For 6 crystals that contain caesium, the table gives the band gap and effective electron mass as calculated with LAK in VASP 6.6.1. Structures were not relaxed with the method used here but earlier, with PBE. One column is not a calculated result: the mean atomic mass, which is fixed by the formula.

```
crystal,structure,mean atomic mass (u),band gap (eV),electron mass (mₑ)
CsKSn2I6,P4/mmm,117.1,0.7,0.120
Cs2SnPbBr3Cl3,Pm,93.8,1.9,0.254
CsBaBr2Cl,P4/mmm,93.1,4.5,0.428
CsPH2O4,P2_1/m,28.7,5.4,0.469
CsSnI2Cl,Pmmm,108.2,2.1,0.824
CsRbCl2O6,R3m,38.5,5.9,1.509
```

A higher mean atomic mass mostly goes with a smaller band gap in this table. The tendency does not hold for CsSnI2Cl and Cs2SnPbBr3Cl3: CsSnI2Cl has the higher mean atomic mass, 108.2 u against 93.8 u, but a larger band gap, 2.1 eV against 1.9 eV. Take Cs2SnPbBr3Cl3 (mean atomic mass 93.8 u, band gap 1.9 eV) and CsBaBr2Cl (mean atomic mass 93.1 u, band gap 4.5 eV): nearly the same mean atomic mass, but clearly different band gap. For the band gap, the extremes are CsRbCl2O6 at 5.9 eV and CsKSn2I6 at 0.7 eV. The 3 crystals that contain tin have a mean band gap of 1.6 eV. For the others, the mean is 5.3 eV.